On the density, volume per atom and formation energy of crystals of space group Cmcm

Calculations with the unnamed plane-wave code at the r2SCAN level furnish the density, volume per atom and formation energy of the 9 crystals of space group Cmcm collected in the following table.

| crystal | density (g/cm³) | volume per atom (Å³) | formation energy (eV/atom) |
|---|---|---|---|
| Al3NiCuRu | 6.522 | 12.91 | -0.38 |
| Ti3Ru | 6.517 | 15.59 | -0.40 |
| Na9Pb4 | 4.532 | 29.19 | -0.24 |
| Rh2W | 15.111 | 14.27 | -0.22 |
| GaWB | 12.621 | 11.59 | -0.14 |
| ZrAl | 5.003 | 19.62 | -0.53 |
| Ca2InN | 3.950 | 21.96 | -0.84 |
| Na9Sn4 | 3.115 | 27.95 | -0.24 |
| Al3NiCuRh | 6.542 | 12.95 | -0.51 |

The extremes of volume per atom are found in Na9Pb4 (29.19 Å³) and GaWB (11.59 Å³). There is a general tendency for the density to be lower in those crystals whose volume per atom is larger. Compare Rh2W with Al3NiCuRu: the volume per atom is larger for Rh2W (14.27 Å³, against 12.91 Å³), whereas the density is higher (15.111 g/cm³, against 6.522 g/cm³). Although its atoms occupy more room, Rh2W is denser than Al3NiCuRu. This follows entirely from the mean atomic mass, which is 129.9 u for Rh2W but only 50.7 u for Al3NiCuRu.